Using GPAW with HSE06@PBE, the minimum direct gap, ionisation energy and electron affinity were calculated for 14 films with (110) faces that contain arsenic, and the results are gathered in the table. The geometries were taken from an earlier relaxation carried out with PBEsol.

| crystal | crystal structure | film | minimum direct gap (eV) | ionisation energy (eV) | electron affinity (eV) |
|---|---|---|---|---|---|
| Al5As2P3(110) | – | 10 Å, As at the surface | 2.00 | 5.9 | 4.4 |
| AlGaInAs3(110) | C222_1 | 16.5 Å | 0.78 | 5.0 | 4.2 |
| BAs(110) | zinc blende | 21.9 Å | 2.24 | 5.4 | 4.4 |
| Mg2As2O7(110) | C2/m | 10.2 Å | 5.46 | 9.1 | 3.6 |
| Ga5Sb2As3(110) | – | 10 Å, Sb at the surface | 1.38 | 4.8 | 3.9 |
| GaAs(110) | zinc blende | 16.0 Å | 1.51 | 5.2 | 3.8 |
| GaAlAs2(110) | Pmn2_1 | 10.8 Å | 1.55 | 5.2 | 3.7 |
| ZnSnSbAs(110) | – | 9 Å, As at the surface | 1.08 | 5.0 | 4.3 |
| MgSiAs2(110) | I-42d | 10.5 Å | 1.58 | 5.6 | 4.0 |
| In5Sb3As2(110) | – | 12 Å, As at the surface | 0.87 | 4.9 | 4.0 |
| B3AsP2(110) | – | 10 Å, As at the surface | 2.46 | 5.6 | 4.3 |
| Al2SbAs(110) | – | 9 Å, As at the surface | 1.57 | 5.3 | 3.9 |
| AlAs(110) | zinc blende | 6.0 Å | 1.22 | 5.8 | 4.9 |
| Ga3AsP2(110) | Cmc2_1 | 7.6 Å | 2.65 | 5.8 | 3.5 |

Among these crystals, Mg2As2O7(110) has the highest ionisation energy at 9.1 eV, while Ga5Sb2As3(110) has the lowest at 4.8 eV. Looking down the table, the crystals with a larger minimum direct gap mostly show a higher ionisation energy as well. Al2SbAs(110) does not fit this tendency: its minimum direct gap is larger than that of AlAs(110) (1.57 eV against 1.22 eV), yet its ionisation energy is lower (5.3 eV against 5.8 eV).